Elastic constant C33 and Young's modulus in a set of crystals of space group P3m1

Calculations with SevenNet-0 in SevenNet 0.13.0 provide the elastic constant C33 and Young's modulus of 17 crystals of space group P3m1, which are given in the table below.

| crystal | C33 (GPa) | Young's modulus (GPa) |
|---|---|---|
| AlCoCu | 280.4 | 144 |
| YAlInN3 | 331.8 | 185 |
| Cd8Te4Se3S | 58.9 | 26 |
| Cd7HgTe2S6 | 72.4 | 34 |
| CoNiRh | 403.0 | 195 |
| TaWMoN3 | 727.7 | 274 |
| In2CO | 147.3 | 98 |
| Sn2PbTe2Se | 52.5 | 34 |
| HfWC | 422.6 | 206 |
| AlCuO2 | 144.8 | 70 |
| ZrHfNbN3 | 354.4 | 231 |
| Zn2TeSe | 83.3 | 39 |
| TaNb3CN3 | 333.6 | 74 |
| YScAl2In2N6 | 347.6 | 181 |
| In6AsP5 | 85.0 | 71 |
| Ni2SeS | 139.3 | 29 |
| Al3GaSb2As2 | 102.4 | 56 |

As the Young's modulus increases, the elastic constant C33 mostly increases too. Not every pair follows this pattern. For Zn2TeSe the Young's modulus is 39 GPa and for Ni2SeS it is 29 GPa, so Zn2TeSe has the higher Young's modulus, yet the elastic constant C33 of Zn2TeSe, 83.3 GPa, is lower than the 139.3 GPa of Ni2SeS. A mean elastic constant C33 of 419.0 GPa is found for the 5 crystals that contain nitrogen, compared with 166.0 GPa for the rest.

Some of these crystals exist only on paper, and calculations of this kind do not show whether all of them can be made.